**Lattice parameter c and band gap across crystals of space group P-4m2 that contain germanium**

Below are calculated lattice parameter c and band gap for 9 crystals of space group P-4m2 that contain germanium. Method: MS2, program: GPAW. No calculation is behind the mean atomic mass. It is read off the formula.

\begin{tabular}{lrrr}
\hline
crystal & mean atomic mass (u) & c (Å) & band gap (eV) \\
\hline
Si2GeSn & 61.88 & 5.80 & 0.649 \\
HfGeO4 & 52.52 & 5.35 & 1.290 \\
TiGeO4 & 30.75 & 5.38 & 2.238 \\
SiGe3 & 61.49 & 5.61 & 0.698 \\
Ge3C & 57.48 & 5.22 & 0.000 \\
SiGeSn2 & 84.53 & 6.05 & 0.374 \\
Si3Ge & 39.22 & 5.49 & 0.788 \\
ZrGeO4 & 37.98 & 5.38 & 1.305 \\
Ge3Pb & 106.27 & 6.04 & 0.000 \\
\hline
\end{tabular}

- SiGeSn2 has the largest lattice parameter c in the table at 6.05 Å, and Ge3C the smallest at 5.22 Å.
- Crystals with a larger lattice parameter c mostly have a higher mean atomic mass as well, though not in every case.
- Compare TiGeO4 and Ge3C: TiGeO4 has a lattice parameter c of 5.38 Å and Ge3C one of 5.22 Å, so TiGeO4 has the larger lattice parameter c. Its mean atomic mass is lower, though: 30.75 u for TiGeO4, 57.48 u for Ge3C.
- The 3 crystals that contain oxygen have a mean lattice parameter c of 5.37 Å, the others one of 5.70 Å.